The defect formation energy, maximum shift of a host atom and outward shift of the neighbours of 9 calcium vacancies were calculated with PET-MAD-S 1.6 in UPET and are gathered in the table that follows.

```
crystal      crystal structure                                               defect  defect formation energy (eV)  max. shift of a host atom (Å)  mean outward shift of neighbours (Å)
CaRuN2                     R3m                         Ca vacancy, cell of 27 atoms                           2.6                          0.332                                  -0.1
CaCuP                 P6_3/mmc                         Ca vacancy, cell of 23 atoms                           3.8                          0.069                                   0.0
CaAg                      Cmcm                         Ca vacancy, cell of 23 atoms                           1.3                          0.123                                   0.0
CaNbPd6                 P4/mmm                         Ca vacancy, cell of 31 atoms                           3.0                          0.165                                  -0.1
CaAl2              cubic Laves                         Ca vacancy, cell of 23 atoms                           1.1                          0.170                                   0.0
CaGa2P2               P6_3/mmc                         Ca vacancy, cell of 29 atoms                           3.4                          0.057                                   0.0
Ca3SnO                   Pm-3m                         Ca vacancy, cell of 34 atoms                           2.2                          0.198                                   0.2
Ca2Al7Cu                  P4mm         Ca vacancy (next to 16 Al), cell of 39 atoms                           2.7                          0.085                                   0.0
Ca3Zn2Cu2P4              P-3m1  Ca vacancy (next to 6 Cu and 6 P), cell of 32 atoms                           3.9                          0.063                                   0.0
```

At 0.332 Å, the maximum shift of a host atom of the Ca vacancy in CaRuN2 is the largest listed, whereas that of the Ca vacancy in CaGa2P2, at 0.057 Å, is the smallest. Crystals with a larger maximum shift of a host atom tend to have a lower defect formation energy, though the trend is not strict. Among the crystals that break the pattern are the Ca vacancy in CaRuN2 and the Ca vacancy in CaAg, where a larger maximum shift of a host atom for the Ca vacancy in CaRuN2 (0.332 Å against 0.123 Å) goes with a higher defect formation energy (2.6 eV against 1.3 eV). Averaged over the 3 crystals that contain phosphorus, the maximum shift of a host atom is 0.063 Å, against 0.179 Å for the rest.